# Calculated Young's modulus and band gap for crystals of space group Pmm2 that contain arsenic

The table lists the Young's modulus and band gap of 10 crystals of space group Pmm2 that contain arsenic, all calculated with PBEsol in GPAW 26.7.0.

```
crystal     Young's modulus (GPa)  band gap (eV)
GaAl3As4                      101           1.35
Al8SbAs7                       96           0.95
Al8BiAs7                       93           0.51
Al6Sb3As2P                     87           0.40
GaB3As4                       215           0.27
GaInBiAs                       56           0.00
GaBSbAs                       126           0.00
GaInSbAs                       72           0.00
Mo2AsP                        314           0.00
GaIn3As4                       75           0.00
```

Knowing the Young's modulus of a crystal here says little about its band gap. Crystals that contain aluminium (4 in the table) reach a mean band gap of 0.80 eV, compared with 0.05 eV for the rest.